This table lists the density and mean nearest-neighbour distance of 13 crystals with the rock-salt structure. All values were calculated with PBE+rVV10L in VASP 6.6.1.

| crystal | density (g/cm³) | mean nearest-neighbour distance (Å) |
|---|---|---|
| LaP | 5.16 | 3.01 |
| SnAs | 6.68 | 2.89 |
| MgO | 3.53 | 2.12 |
| HfN | 13.80 | 2.26 |
| ScN | 4.28 | 2.25 |
| CaSe | 3.80 | 2.96 |
| HfC | 12.68 | 2.32 |
| SnSb | 6.85 | 3.08 |
| PbSe | 8.07 | 3.09 |
| SnP | 5.77 | 2.78 |
| CdO | 7.92 | 2.38 |
| ZrN | 7.25 | 2.29 |
| CdTe | 7.07 | 3.04 |

The density and the mean nearest-neighbour distance do not follow each other in any clear way in this set. The largest mean nearest-neighbour distance belongs to PbSe (3.09 Å). The smallest mean nearest-neighbour distance belongs to MgO (2.12 Å).